# Volume per atom and formation energy across a set of crystals of space group P3m1 that contain tin

The table below collects the volume per atom and formation energy of 16 crystals of space group P3m1 that contain tin, all of them calculated with r2SCAN in GPAW.

```
crystal        volume per atom (Å³)  formation energy (eV/atom)
SiSnPbC                        21.5                      0.5484
Ge6SnC                         21.1                      0.2560
Si7Sn9                         28.0                      0.1921
Si7Ge2Sn7                      26.5                      0.1696
Si5Sn3                         25.3                      0.1693
V4GeSnC4                       13.5                      0.1512
Si7Ge3Sn2                      23.0                      0.1119
Si3Ge3Sn2                      24.6                      0.0979
SiGe7Sn4                       26.5                      0.0819
Ge11Sn5                        26.5                      0.0674
SiGe4Sn                        24.2                      0.0613
SiGe6Sn                        23.9                      0.0533
Ge11Sn                         23.8                      0.0256
InCu2Pd2SnBi2                  20.7                     −0.1770
Pd3Pt2Ge2Sn3                   20.1                     −0.1861
BaGaSn4                        29.1                     −0.2477
```

The largest volume per atom in the table belongs to BaGaSn4 and the smallest to V4GeSnC4, the two values being 29.1 Å³ and 13.5 Å³. No clear connection between the volume per atom and the formation energy can be made out in this table. A similar volume per atom does not imply a similar formation energy, as Ge6SnC and InCu2Pd2SnBi2 show: their volumes per atom of 21.1 Å³ and 20.7 Å³ nearly coincide, while their formation energies are 0.2560 eV/atom and −0.1770 eV/atom. Grouping the crystals shows a mean volume per atom of 18.7 Å³ for the 3 that contain carbon, set against 24.8 Å³ for all the others. Calculations of this kind do not show whether all of these crystals can actually be made, and some of them exist only on paper.